For this table we calculated the density and mean nearest-neighbour distance of 12 crystals of space group P2_1/c that contain silicon, using PET-OMAD-S as implemented in UPET 0.3.1. Unlike the other columns, the mean atomic mass is worked out from the formula alone.

\begin{tabular}{lrrr}
\hline
crystal & mean atomic mass (u) & density (g/cm³) & mean nearest-neighbour distance (Å) \\
\hline
SiO2 & 20 & 2.54 & 1.62 \\
MgSiO3 & 20 & 3.19 & 1.70 \\
Y2Si2O7 & 31 & 4.07 & 1.75 \\
TiSiO4 & 23 & 4.29 & 1.80 \\
SnSiO4 & 35 & 5.94 & 1.82 \\
ZrSiO4 & 31 & 5.06 & 1.82 \\
K6Si2O7 & 27 & 2.64 & 2.06 \\
RhSi & 65 & 8.37 & 2.40 \\
Pt2SiGe & 123 & 13.13 & 2.43 \\
Pd2SiGe & 78 & 8.59 & 2.45 \\
SiPb2Se4 & 108 & 6.48 & 2.47 \\
ZrHfSi2 & 81 & 7.96 & 2.58 \\
\hline
\end{tabular}

- The mean nearest-neighbour distance spans from 1.62 Å for SiO2 up to 2.58 Å for ZrHfSi2.
- On the whole, mean atomic mass and mean nearest-neighbour distance rise together here: a higher mean atomic mass usually comes with a larger mean nearest-neighbour distance.
- The trend does not hold for Pt2SiGe and ZrHfSi2. Pt2SiGe has a higher mean atomic mass than ZrHfSi2 (123 u and 81 u). Its mean nearest-neighbour distance of 2.43 Å is still smaller than the 2.58 Å of ZrHfSi2.